Listed here are 12 crystals of four elements with their elastic constant C11, volume per atom and bulk modulus, all calculated with SevenNet-0 using SevenNet.

```
crystal              C11 (GPa)  volume per atom (Å³)  bulk modulus (GPa)
La2MnCoSi2 (P-4m2)      102.07                 20.47                  66
LiYbRhSb (F-43m)        108.69                 18.12                  86
TaSn2BiO6 (R-3)         132.82                 15.30                  74
FeRuBi2O6 (R3)          142.67                 13.16                  84
GaB3Sb2As2 (P3m1)       150.70                 18.05                  94
LaLuCO (R3m)            168.00                 16.57                 112
TaNbAg2O6 (R3)          176.27                 12.70                 124
YAl2InN4 (P-42m)        192.43                 13.79                 146
Al2CoCuRu2 (P4/mmm)     235.35                 13.00                 212
HfTiPb2O6 (P4/mmm)      276.94                 13.50                 171
NiCu3PtIr (P3m1)        285.76                 13.19                 182
Zr2HfNbO8 (P-4m2)       307.21                 11.44                 158
```

At 307.21 GPa, the elastic constant C11 of Zr2HfNbO8 is the highest in the table. The elastic constant C11 of La2MnCoSi2, at 102.07 GPa, is the lowest. Crystals with a higher bulk modulus tend to have a higher elastic constant C11 as well. Compare Al2CoCuRu2 with Zr2HfNbO8: the bulk modulus is 212 GPa for Al2CoCuRu2 and 158 GPa for Zr2HfNbO8, so higher for Al2CoCuRu2, whereas the elastic constant C11 of Al2CoCuRu2, 235.35 GPa, is lower than that of Zr2HfNbO8, 307.21 GPa.